Values of elastic constant C13, lattice parameter a and shear modulus for 8 crystals of space group P-6m2 that contain bromine. They were calculated in UPET with PET-MAD-S 1.6. Makeability is not shown here. Some entries are crystals that exist only on paper.

| crystal | C13 (GPa) | a (Å) | shear modulus (GPa) |
|---|---|---|---|
| La2BrNF2 | 32.0 | 4.20 | 23 |
| KSn2AsBr2 | 21.9 | 4.22 | 15 |
| KSr2AsBr2 | 15.7 | 4.44 | 14 |
| KZrPBr2 | 15.6 | 4.39 | 12 |
| Cs3BrCl2 | 10.1 | 4.85 | 6 |
| Cs3Br2Cl | 9.2 | 4.94 | 5 |
| Rb4PBr | 3.9 | 5.82 | 5 |
| Cs3IBr2 | 7.9 | 5.10 | 4 |

There is a tendency here. Crystals with a larger lattice parameter a usually have a lower elastic constant C13. An example that breaks the trend is KSr2AsBr2, whose lattice parameter a of 4.44 Å is larger than the 4.39 Å of KZrPBr2, but whose elastic constant C13 of 15.7 GPa is higher than the 15.6 GPa of KZrPBr2. The highest elastic constant C13 is that of La2BrNF2, at 32.0 GPa. The lowest elastic constant C13 is that of Rb4PBr, at 3.9 GPa. Split the table by whether the crystals contain caesium. The 3 that do have a mean elastic constant C13 of 9.1 GPa. The others average 17.8 GPa.